Log entry: density and mean nearest-neighbour distance of crystals of space group Cm

For 10 crystals of space group Cm I ran MEAM calculations in LAMMPS to get the density and mean nearest-neighbour distance. The values are in the table. The mean atomic mass is not a result of the calculations. It follows from the formula.

| crystal | density (g/cm³) | mean atomic mass (u) | mean nearest-neighbour distance (Å) |
|---|---|---|---|
| Pt5Mo | 19.843 | 179 | 2.7309 |
| MnFe4Ni11 | 8.464 | 58 | 2.5007 |
| Fe2CoNi2 | 8.386 | 58 | 2.4992 |
| FeCo | 8.275 | 57 | 2.4357 |
| FeNi | 8.258 | 57 | 2.4971 |
| MnFe5Co | 7.956 | 56 | 2.4525 |
| ZrCu | 7.423 | 77 | 2.6295 |
| Al4Co3 | 5.223 | 41 | 2.4088 |
| Si5C3 | 2.887 | 22 | 1.9768 |
| Si11C | 2.418 | 27 | 2.2263 |

As a rough rule, a higher mean atomic mass comes with a higher density in these crystals. Compare ZrCu and FeCo. The mean atomic mass of ZrCu is higher (77 u against 57 u), and still its density is lower (7.423 g/cm³ against 8.275 g/cm³). The lower density of ZrCu comes from the space its atoms take. The volume per atom is 17.3 Å³ for ZrCu and 11.5 Å³ for FeCo, which more than offsets the heavier atoms of ZrCu. The density of Pt5Mo, 19.843 g/cm³, is the highest density here, while that of Si11C, 2.418 g/cm³, is the lowest density.